**Calculated defect formation energy and density of states near the Fermi level for point defects in crystals that contain molybdenum**

Using VASP with r2SCAN, defect formation energy and density of states near the Fermi level were calculated for 10 point defects in crystals that contain molybdenum. The table gives the results.

```
crystal     crystal structure                                                     defect  defect formation energy (eV)  DOS within 0.4 eV of the Fermi level (states/eV per atom)
Ba2MoO4                I4/mmm                               Mo vacancy, cell of 34 atoms                          1.09                                                      0.301
W2MoSi5Ge                  Cm  Si vacancy (next to 1 Mo, 5 Si and 4 W), cell of 26 atoms                          2.82                                                      0.349
WMoN2                  Pmc2_1                               Mo vacancy, cell of 31 atoms                          0.32                                                      0.358
W3Mo5N8                    Pm           W-on-Mo antisite (site 2 of 5), cell of 32 atoms                          0.69                                                      0.368
MoN                    P6_3mc                 Mo vacancy (site 1 of 2), cell of 31 atoms                         -0.18                                                      0.371
HfTiMo2Si4               C2/m                        Ti-on-Mo antisite, cell of 32 atoms                         -0.32                                                      0.379
HfTiMo2N2                  Pm                           B interstitial, cell of 25 atoms                          0.59                                                      0.442
W7Mo                     C2/m                           H interstitial, cell of 33 atoms                          0.84                                                      0.443
NbWMo                    P3m1                        Mo-on-Nb antisite, cell of 27 atoms                          0.09                                                      0.451
Nb2PtIrMo4                 Pm                 Nb vacancy (site 1 of 2), cell of 31 atoms                          2.91                                                      0.918
```

At 2.91 eV, the defect formation energy of the Nb vacancy in Nb2PtIrMo4 is the highest in the set, while the Ti-on-Mo antisite in HfTiMo2Si4 sits at the bottom with -0.32 eV. For these entries, density of states near the Fermi level and defect formation energy appear unrelated.

Neutral defects only. Atoms are exchanged with the pure elements in computing the energies.